Here 8 crystals that contain oxygen are listed with minimum direct gaps. These values were calculated in GPAW with GLLB-SC. Before these calculations, all structures were relaxed with PBE. Mean atomic masses come from the chemical formula alone.

| crystal | mean atomic mass (u) | minimum direct gap (eV) |
|---|---|---|
| Sr2HfTiO6 (Fm-3m) | 50 | 4.791 |
| CaZrO3 (Cm) | 36 | 5.879 |
| SrLi2Nb2O7 (Cmcm) | 33 | 3.984 |
| Y2Si2O7 (C2/m) | 31 | 8.756 |
| Ca4ZnO5 (I4/m) | 31 | 5.545 |
| MgGeO3 (R-3) | 29 | 6.382 |
| SiO2 (P6_222) | 20 | 9.750 |
| BPO4 (I-4) | 18 | 11.648 |

A larger minimum direct gap mostly goes with a lower mean atomic mass. This is a tendency, not a strict rule. One exception is Sr2HfTiO6. Its minimum direct gap of 4.791 eV exceeds the 3.984 eV of SrLi2Nb2O7. Its mean atomic mass, 50 u, is nevertheless higher than the 33 u of SrLi2Nb2O7.